## Computed density of states near the Fermi level and change in volume per atom for point defects in crystals that contain zirconium

The table lists the density of states near the Fermi level and change in volume per atom of 11 point defects in crystals that contain zirconium. All values were calculated with HSE06 in the unnamed plane-wave code.

| crystal | crystal structure | defect | DOS within 0.4 eV of the Fermi level (states/eV per atom) | change in volume (%) |
|---|---|---|---|---|
| Zr5Ga2C3 | R-3m | Hf-doped, cell of 30 atoms | 0.24 | -0.223 |
| ZrTe | WC type | Ta-doped, cell of 36 atoms | 0.25 | -0.681 |
| ZrCo2Si2 | I4/mmm | Bi-doped, cell of 25 atoms | 0.30 | 2.512 |
| Zr2S | CdI2 type | Se-doped, cell of 27 atoms | 0.33 | 0.961 |
| Zr2InN | P6_3/mmc | 12.5% P | 0.34 | 2.919 |
| ZrHf2C2 | R-3m | B-doped, cell of 35 atoms | 0.38 | 0.777 |
| ZrNi2Si2 | I4/mmm | 10% Ga | 0.41 | 0.980 |
| Zr4O | R-3 | Cl-doped, cell of 30 atoms | 0.45 | 2.423 |
| ZrAg5 | P4/mmm | Mg-doped, cell of 24 atoms | 0.46 | 0.390 |
| Zr6In2Co | P-62m | 25% Mg | 0.85 | -0.038 |
| Sc9ZrIn2 | P4/mmm | Hf-doped, cell of 24 atoms | 0.96 | -0.400 |

The change in volume per atom is largest for Zr2InN with 12.5% P and smallest for Ta-doped ZrTe. In this set, the change in volume per atom does not follow the density of states near the Fermi level in any clear way.